The following table contains the change in volume per atom, substitution energy, maximum gap near the Fermi level and distance to the site's neighbours of 8 niobium-doped crystals. All values are calculated, using rev-vdW-DF2 in VASP.

<table>
<tr><th>crystal</th><th>crystal structure</th><th>defect</th><th>change in volume (%)</th><th>substitution energy (eV)</th><th>max. gap near the Fermi level (eV)</th><th>mean distance to neighbours (Å)</th></tr>
<tr><td>W2TeSeS2</td><td>P3m1</td><td>Nb-doped, cell of 24 atoms</td><td>0.639</td><td>−0.96</td><td>0.2</td><td>2.6009</td></tr>
<tr><td>WMoTe2Se2</td><td>P3m1</td><td>Nb-doped, cell of 24 atoms</td><td>0.317</td><td>−1.12</td><td>0.3</td><td>2.6745</td></tr>
<tr><td>MoS2</td><td>P6_3/mmc</td><td>Nb-doped, cell of 24 atoms</td><td>0.288</td><td>−0.51</td><td>0.5</td><td>2.4405</td></tr>
<tr><td>WMoSe4</td><td>P-3m1</td><td>Nb-doped, cell of 36 atoms</td><td>0.334</td><td>−0.89</td><td>0.6</td><td>2.5794</td></tr>
<tr><td>WMoSeS3</td><td>P3m1</td><td>Nb-doped, cell of 24 atoms</td><td>0.243</td><td>−0.90</td><td>0.6</td><td>2.4537</td></tr>
<tr><td>W2TeSe3</td><td>P3m1</td><td>Nb-doped, cell of 24 atoms</td><td>0.379</td><td>−1.11</td><td>0.7</td><td>2.5883</td></tr>
<tr><td>WMo3Se8</td><td>Pmm2</td><td>Nb-doped, cell of 24 atoms</td><td>0.247</td><td>−0.48</td><td>0.7</td><td>2.5713</td></tr>
<tr><td>WMoS4</td><td>P-6m2</td><td>Nb-doped, cell of 24 atoms</td><td>0.251</td><td>−0.52</td><td>0.8</td><td>2.4399</td></tr>
</table>

A higher substitution energy generally goes together with a smaller distance to the site's neighbours in this table. The tendency does not hold for Nb-doped WMo3Se8 and Nb-doped WMoS4. Although the substitution energy of Nb-doped WMo3Se8 is higher (−0.48 eV, compared with −0.52 eV), its distance to the site's neighbours of 2.5713 Å is larger than the 2.4399 Å of Nb-doped WMoS4.

Nb-doped WMo3Se8 shows the highest substitution energy, −0.48 eV, whereas Nb-doped WMoTe2Se2 shows the lowest, −1.12 eV. For the 3 entries that contain tellurium, the substitution energy averages −1.06 eV. The remaining entries average −0.66 eV.

Only neutral defects are considered, and the pure elements serve as the reservoir for the atoms exchanged.